Calculated bulk modulus, shear modulus and density of crystals of space group Pm that contain sulfur

The table lists 17 crystals of space group Pm that contain sulfur with their bulk modulus, shear modulus and density. All values were calculated with rVV10 in the unnamed code.

```
crystal     bulk modulus (GPa)  shear modulus (GPa)  density (g/cm³)
Pt2SeSO2                 82.34                 44.5              9.6
TaNbMo2S8                55.26                 32.6              5.2
ReMoSeS3                 49.60                 28.2              6.7
ZrTiSe3S3                41.05                 23.2              4.5
Ge2SeS                   39.11                 22.2              4.5
BiSb3Se4S2               36.43                 21.9              5.7
Al4Si4TeS3               38.03                 21.2              2.6
ZrTiSe5S                 36.95                 20.2              5.1
Al4Si4Te3S               34.39                 20.2              3.3
Ge4Te3S                  33.36                 18.6              5.2
Ge4SeS3                  30.49                 18.2              4.2
GeSnSeS                  29.72                 16.4              4.9
Th2Se3S3                 34.16                 15.7              5.9
Th2SeS5                  34.44                 14.4              5.4
InBiTeS2                 33.54                 13.7              6.1
As3PS6                   27.95                 12.6              3.4
Au2C2SN2O                17.00                  5.1              5.7
```

The data give no clear trend between the bulk modulus and the density. The density ranges from 2.6 g/cm³ for Al4Si4TeS3 to 9.6 g/cm³ for Pt2SeSO2.